The table below lists the minimum direct gap, effective electron mass and effective hole mass of 11 crystals of space group P3m1, as calculated with GLLB-SC in GPAW. The crystal structures had been relaxed with PBE before these calculations were made. The mean atomic mass did not come from the calculations. It was obtained directly from the formula of each crystal.

\begin{tabular}{lrrrr}
\hline
crystal & mean atomic mass (u) & minimum direct gap (eV) & electron mass (mₑ) & hole mass (mₑ) \\
\hline
CaZnCdTe3 & 100.1 & 1.5 & 0.1 & 0.5 \\
ZnCd2TeSe2 & 96.0 & 1.1 & 0.1 & 0.2 \\
ZnCd3Se4 & 89.8 & 1.4 & 0.1 & 0.3 \\
BeCd2TeSe2 & 86.6 & 1.8 & 0.1 & 0.3 \\
Zn5Hg3S8 & 74.1 & 1.3 & 0.1 & 0.5 \\
MgZn2Cd3S6 & 57.1 & 2.8 & 0.2 & 0.6 \\
ScGaIn2N4 & 50.0 & 1.7 & 0.2 & 0.6 \\
Be3HgS4 & 44.5 & 2.0 & 0.4 & 0.8 \\
Zn2Be2SeS3 & 40.5 & 3.4 & 0.3 & 0.4 \\
Al7GaN8 & 23.2 & 5.3 & 0.3 & 1.0 \\
Al5BN6 & 19.1 & 6.0 & 0.3 & 0.8 \\
\hline
\end{tabular}

On the whole, where the minimum direct gap was larger, the mean atomic mass was lower. This tendency did not hold for CaZnCdTe3 and Zn5Hg3S8. Although CaZnCdTe3 had the larger minimum direct gap (1.5 eV against 1.3 eV), its mean atomic mass of 100.1 u was higher than the 74.1 u of Zn5Hg3S8.